**Computed Young's modulus, bulk modulus and volume per atom for crystals that contain tungsten**

All values in the table were calculated with MACE-MPA-0 using MACE. They cover the Young's modulus, bulk modulus and volume per atom of 7 crystals that contain tungsten.

\begin{tabular}{lrrr}
\hline
crystal & Young's modulus (GPa) & bulk modulus (GPa) & volume per atom (Å³) \\
\hline
VW2Si3Ge3 (Cm) & 331.9 & 180 & 14.157 \\
HfCr2WN4 (P3m1) & 286.2 & 262 & 9.752 \\
TaWSi2Ge2 (C2/m) & 325.0 & 190 & 14.918 \\
WSeO6 (Fm-3m) & 281.6 & 176 & 12.858 \\
VW2SiGe5 (Cm) & 304.0 & 161 & 14.871 \\
TiWC (P3m1) & 291.6 & 262 & 12.385 \\
Ta3WN4 (Imm2) & 338.2 & 355 & 10.610 \\
\hline
\end{tabular}

Crystals with a larger volume per atom tend to have a lower bulk modulus. The trend does not hold for TaWSi2Ge2 compared with WSeO6. With a volume per atom of 14.918 Å³ against 12.858 Å³, TaWSi2Ge2 still has the higher bulk modulus, 190 GPa against 176 GPa. TaWSi2Ge2 has the largest volume per atom in the table (14.918 Å³), and HfCr2WN4 has the smallest volume per atom (9.752 Å³).